Listed below are the formation energy and mean nearest-neighbour distance of 13 crystals of space group Cm that contain tin, as calculated with MACE-MPA-0 in MACE 0.3.16. No calculation is involved in the mean atomic mass. It is fixed by the formula.

```
crystal      formation energy (eV/atom)  mean atomic mass (u)  mean nearest-neighbour distance (Å)
Si4Ge2Sn3C5                        0.30                 48.13                               2.0416
Si5SnC2                            0.19                 35.39                               2.0430
Si8GeSn3                           0.11                 54.45                               2.4395
SiGeSn                             0.09                 73.14                               2.4662
Si5Ge6Sn                           0.05                 57.91                               2.4264
SiSn7                              0.05                107.38                               2.7283
Ge13Sn3                            0.03                 81.27                               2.5130
In3CuAu2Sn6                       -0.01                126.18                               2.8462
MnFe5Ge2Sn2                       -0.02                 71.68                               2.5461
Sn4TeSe2S5                        -0.33                 76.72                               2.6563
ZrSn2Pb3O9                        -1.89                 72.95                               2.1312
ZrTiSnPb3O9                       -2.20                 68.23                               2.0708
HfSi2SnO8                         -2.65                 40.11                               1.8355
```

- In most cases, the crystal with the larger mean nearest-neighbour distance also has the higher mean atomic mass.
- An exception: Si8GeSn3 has a mean nearest-neighbour distance of 2.4395 Å and ZrSn2Pb3O9 one of 2.1312 Å, so the mean nearest-neighbour distance of Si8GeSn3 is larger. Even so, the mean atomic mass of Si8GeSn3 (54.45 u) is lower than that of ZrSn2Pb3O9 (72.95 u).
- Compare MnFe5Ge2Sn2 with SiGeSn as well: with 2.5461 Å against 2.4662 Å, MnFe5Ge2Sn2 has the larger mean nearest-neighbour distance, but with 71.68 u against 73.14 u, its mean atomic mass is lower.
- The mean nearest-neighbour distance is largest for In3CuAu2Sn6 (2.8462 Å) and smallest for HfSi2SnO8 (1.8355 Å).

Whether all of these crystals can be made is not something these calculations answer. A few of them are known only on paper.